Table lists 11 point defects in crystals that contain germanium with defect formation energy and gap between filled and empty levels, calculated with PBE in ABINIT.

| crystal | crystal structure | defect | defect formation energy (eV) | gap between filled and empty levels (eV) |
|---|---|---|---|---|
| GeSnO4 | I4_1md | O vacancy (next to 2 Ge and 1 Sn), cell of 35 atoms | 3.61 | 0.6 |
| ZnIn6GeN8 | P3m1 | N vacancy (site 4 of 4), cell of 31 atoms | 1.50 | 0.0 |
| Si5Ge6Sn | Cm | Sn-on-Si antisite (site 4 of 5), cell of 36 atoms | 0.18 | 0.3 |
| Si2GeSnO8 | Cmmm | O vacancy (next to 1 Ge and 2 Si), cell of 23 atoms | 3.96 | 2.6 |
| Si3Ge2O10 | Imm2 | Si vacancy (site 1 of 2), cell of 29 atoms | 12.03 | 3.0 |
| SiGeSnN4 | Pm | Sn-on-Ge antisite (site 1 of 2), cell of 28 atoms | 1.16 | 1.4 |
| Si7Ge3 | Cm | H interstitial, cell of 31 atoms | 1.53 | 0.0 |
| Mg2SiGeO6 | R3 | O vacancy (site 1 of 2), cell of 39 atoms | 5.65 | 2.8 |
| Si3Ge2SnN8 | Pm | Sn-on-Si antisite (site 3 of 3), cell of 28 atoms | 3.22 | 2.2 |
| Si3Ge | R-3m | Si vacancy (next to 3 Ge and 1 Si), cell of 31 atoms | 2.42 | 0.0 |
| SiGe2SnO8 | Cmm2 | O vacancy (next to 2 Ge and 1 Sn), cell of 23 atoms | 3.90 | 1.5 |

The Si vacancy in Si3Ge2O10 has the highest defect formation energy in the table, 12.03 eV. The Sn-on-Si antisite in Si5Ge6Sn has the lowest, 0.18 eV. Where the gap between filled and empty levels is larger, the defect formation energy is mostly higher too. Exception: the Sn-on-Ge antisite in SiGeSnN4 has the larger gap between filled and empty levels (1.4 eV vs 0.0 eV for the Si vacancy in Si3Ge), but its defect formation energy is lower (1.16 eV vs 2.42 eV). The Sn-on-Si antisite in Si5Ge6Sn and the N vacancy in ZnIn6GeN8 also go against the trend: the Sn-on-Si antisite in Si5Ge6Sn has the larger gap between filled and empty levels (0.3 eV vs. 0.0 eV), but its defect formation energy is lower (0.18 eV vs. 1.50 eV). 5 crystals contain oxygen. Their mean defect formation energy is 5.83 eV, against 1.67 eV for the rest.